The table below lists the ionisation energy, electron affinity and band gap of 18 films that contain zinc, calculated with HSE06@PBE in GPAW. Before these calculations, the structures were relaxed with a different method, r2SCAN.

```
crystal,crystal structure,film,ionisation energy (eV),electron affinity (eV),band gap (eV)
ZnS(11-20),wurtzite,7.7 Å,7.0,3.15,3.869
ZnF2(001),rutile,6.3 Å,10.0,3.74,6.280
MgZn2Cd3O6(10-10),P31m,15.2 Å,6.9,4.80,2.087
Zn3SeS2(010),Imm2,5.8 Å,6.4,3.34,3.094
ZnSnAsP(010),Cc,12.2 Å,5.4,4.23,1.147
Na4ZnCdS4(001),I222,21.8 Å,5.5,2.45,3.096
MgZn2Te3(11-20),P3m1,4.4 Å,6.1,2.75,3.338
Ca2ZnN2(100),I4/mmm,3.6 Å,2.7,1.44,1.253
MgZn4S5(100),Imm2,7.6 Å,7.0,3.17,3.781
CaZn2P2(10-11),P-3m1,9.2 Å,5.4,3.53,1.820
CaZnBiF(100),P4/nmm,8.4 Å,2.9,2.37,0.551
ZnWO4(010),P2/c,11.4 Å,8.5,3.57,4.928
Zn4TeSe2S(100),I-42m,5.7 Å,6.4,3.34,3.070
MgZnSeS(11-20),P3m1,4.0 Å,7.0,2.98,4.050
ZnO(10-10),wurtzite,11.2 Å,7.2,4.69,2.554
ZnGa2S4(101),I-42m,9.3 Å,7.1,3.88,3.202
SrCaZn4P4(010),C2/m,8.0 Å,4.5,2.46,2.039
MgZnTe2(11-20),P3m1,4.4 Å,6.3,2.73,3.614
```

The ionisation energy and the band gap broadly rise together. Crystals with a higher ionisation energy mostly also have a larger band gap. This does not hold for ZnO(10-10) and MgZnTe2(11-20). Although the ionisation energy of ZnO(10-10) is higher (7.2 eV compared with 6.3 eV), its band gap is smaller (2.554 eV compared with 3.614 eV). At the upper end of the ionisation energy values is ZnF2(001) with 10.0 eV. At the lower end is Ca2ZnN2(100) with 2.7 eV. A mean ionisation energy of 3.9 eV is found for the 4 crystals that contain calcium, compared with 6.9 eV for the remainder.